### Computed band gap, effective hole mass and electronic permittivity of selected crystals of two elements

The table below gives the band gap, effective hole mass and electronic permittivity of 10 crystals of two elements, calculated with PBE+D3(BJ) in Quantum ESPRESSO. The crystal structures had been relaxed with PBEsol before these calculations. The column for mean atomic mass needs no calculation, since the formula determines it.

```
crystal,structure,mean atomic mass (u),band gap (eV),hole mass (mₑ),electronic relative permittivity
KCl,rock salt,37,5.27,1.65,2.345
NaCl,rock salt,29,5.20,1.29,2.547
Cs2O,R-3m,94,1.00,2.31,4.516
AlN,wurtzite,20,4.16,0.66,4.522
BN,wurtzite,12,5.26,0.69,4.545
GaN,wurtzite,42,1.98,0.42,5.813
BeSe,zinc blende,44,2.61,0.36,6.042
SiC5,P3m1,15,1.16,0.53,6.826
BeTe,zinc blende,68,1.91,0.28,7.540
GaP,zinc blende,50,1.59,0.21,10.310
```

As a rule, the effective hole mass is smaller where the electronic permittivity is higher, though the trend is not strict. Compare Cs2O with KCl: the electronic permittivity is 4.516 for Cs2O and 2.345 for KCl, so Cs2O has the higher electronic permittivity. Its effective hole mass, however, is larger, 2.31 mₑ against 1.65 mₑ.